**Computed values for films with (101) faces that contain molybdenum: work function, mean nearest-neighbour distance and surface energy**

For 10 films with (101) faces that contain molybdenum, the work function, mean nearest-neighbour distance and surface energy were calculated with r2SCAN, using the unnamed plane-wave code, and are collected in the table below.

| crystal | crystal structure | film | work function (eV) | mean nearest-neighbour distance (Å) | surface energy (J/m²) |
|---|---|---|---|---|---|
| W4Mo3(101) | I4/mmm | 9.3 Å | 3.9 | 2.622 | 3.9 |
| TaMoN(101) | P4/nmm | 8.6 Å | 4.6 | 2.132 | 3.4 |
| Ta3WMo2(101) | P4/mmm | 6.1 Å | 3.9 | 2.647 | 3.4 |
| TiTa4Mo5(101) | P4/mmm | 9.4 Å | 3.9 | 2.634 | 3.1 |
| TiNb2Mo3(101) | P4/mmm | 12.0 Å | 3.6 | 2.667 | 2.8 |
| WMo8(101) | I4/mmm | 8.9 Å | 3.8 | 2.614 | 3.5 |
| Ni4Mo(101) | I4/m | 8.9 Å | 4.8 | 2.429 | 3.0 |
| Ta5W4Mo(101) | P4/mmm | 12.6 Å | 4.0 | 2.704 | 3.6 |
| Ti2MoGe2(101) | P4/mbm | 12.3 Å | 4.0 | 2.530 | 2.2 |
| VMo4Si2Ge(101) | I4/mcm | 4.3 Å | 4.5 | 2.485 | 2.1 |

As a tendency, a larger work function goes with a smaller mean nearest-neighbour distance. A few crystals may depart from it. Not every pair follows the tendency. Ta5W4Mo(101) has the larger work function (4.0 eV, compared with 3.8 eV for WMo8(101)), yet its mean nearest-neighbour distance is larger (2.704 Å, compared with 2.614 Å). With 2.704 Å, the mean nearest-neighbour distance of Ta5W4Mo(101) is the largest in the table. The mean nearest-neighbour distance of TaMoN(101), 2.132 Å, is the smallest.